This table holds volume per atom and density of 13 crystals of space group Amm2 that contain oxygen. None of it is measured. I calculated everything with SevenNet-0+D3(BJ) in SevenNet. The mean atomic mass is not computed. I derived it from the formula.

| crystal | volume per atom (Å³) | density (g/cm³) | mean atomic mass (u) |
|---|---|---|---|
| KSn2BiO6 | 13.875 | 6.959 | 58.1 |
| Ca2NbBiO6 | 21.321 | 3.723 | 47.8 |
| Hf2SnPbO6 | 14.255 | 9.073 | 77.9 |
| Zr3HfO8 | 11.352 | 7.072 | 48.3 |
| KLaZr2O6 | 14.484 | 5.233 | 45.6 |
| KLaHf2O6 | 13.858 | 7.561 | 63.1 |
| ZrGePb2O6 | 13.976 | 8.011 | 67.4 |
| Sn3PbO4 | 18.031 | 7.222 | 78.4 |
| ZrHf3O8 | 11.126 | 9.386 | 62.9 |
| Al4SiSnO10 | 10.213 | 4.214 | 25.9 |
| Ba2NbBiO6 | 16.890 | 6.612 | 67.3 |
| Na2TaNbO6 | 16.736 | 4.126 | 41.6 |
| Sr2NbBiO6 | 23.322 | 4.081 | 57.3 |

The density and the mean atomic mass tend to rise together in this table. Compare ZrHf3O8 and Sn3PbO4. The density of ZrHf3O8 is higher (9.386 g/cm³ against 7.222 g/cm³), but its mean atomic mass, 62.9 u, is lower than that of Sn3PbO4, 78.4 u. The heavier atoms of Sn3PbO4 do not make it the denser of the two. Its volume per atom is 18.031 Å³, compared with 11.126 Å³ for ZrHf3O8, and this larger volume is what lowers its density. I also find KLaZr2O6 and Sr2NbBiO6 out of line. With 5.233 g/cm³ for KLaZr2O6 and 4.081 g/cm³ for Sr2NbBiO6, KLaZr2O6 has the higher density. Its mean atomic mass, 45.6 u, is still lower than that of Sr2NbBiO6, 57.3 u. I note that Sr2NbBiO6 has the heavier atoms and still the lower density. The reason is the space per atom, 23.322 Å³ for Sr2NbBiO6 compared with 14.484 Å³ for KLaZr2O6. I split the table: 4 crystals contain hafnium, with a mean density of 8.273 g/cm³. The rest have a mean of 5.576 g/cm³.